Electron affinity and band gap across films with (11-20) faces that contain phosphorus

All values in the following table come from PBE calculations in VASP and give the electron affinity and band gap of 7 films with (11-20) faces that contain phosphorus.

```
crystal            crystal structure                   film  electron affinity (eV)  band gap (eV)
Al2In3P5(11-20)                  R3m                  4.1 Å                   3.645            2.0
Ga2AsP(11-20)                   P3m1                  4.0 Å                   3.738            1.9
In4P3N(11-20)                    R3m                  4.1 Å                   3.841            1.6
InBSbP(11-20)                   P3m1                  7.9 Å                   3.913            0.8
GaIn4P5(11-20)                   R3m                  6.2 Å                   4.548            0.7
Mg2Sn2As3P(11-20)                  –  9 Å, P at the surface                   4.533            0.6
AlB2SbP2(11-20)                 P3m1                  7.2 Å                   4.548            0.3
```

- The band gap ranges from 0.3 eV for AlB2SbP2(11-20) up to 2.0 eV for Al2In3P5(11-20).
- As a rule of thumb for this table, a larger electron affinity goes along with a smaller band gap, though not in every case.
- The tendency does not hold for GaIn4P5(11-20) and Mg2Sn2As3P(11-20). Although the electron affinity of GaIn4P5(11-20) is larger (4.548 eV against 4.533 eV), its band gap is larger than that of Mg2Sn2As3P(11-20) (0.7 eV against 0.6 eV).